## Crystals of space group P4_2/mnm: calculated minimum direct gaps

Using GPAW at the RPBE level, we have calculated the minimum direct gaps of 6 crystals of space group P4_2/mnm. The results are collected in the table below. The calculations employ structures relaxed in advance with PBEsol. Unlike the other columns, the mean atomic mass is determined by the formula and not by calculation.

```
crystal,mean atomic mass (u),minimum direct gap (eV)
ZrO2,41.1,3.732
TiO2,26.6,1.940
MgTa2O6,53.6,3.039
GeO2,34.9,1.648
HfO2,70.2,4.118
Li2PtF6,35.9,2.609
```

HfO2 shows the largest minimum direct gap of the set (4.118 eV). At the other end lies GeO2, with 1.648 eV. In broad terms, the mean atomic mass tends to be higher where the minimum direct gap is larger. Comparing ZrO2 with MgTa2O6 illustrates a departure from the trend. With a minimum direct gap of 3.732 eV against 3.039 eV, ZrO2 might be expected to follow the pattern, yet its mean atomic mass of 41.1 u is lower than the 53.6 u found for MgTa2O6. The minimum direct gap grows consistently through TiO2 1.940 eV, ZrO2 3.732 eV, HfO2 4.118 eV, a sequence in which only one element changes, down a single group.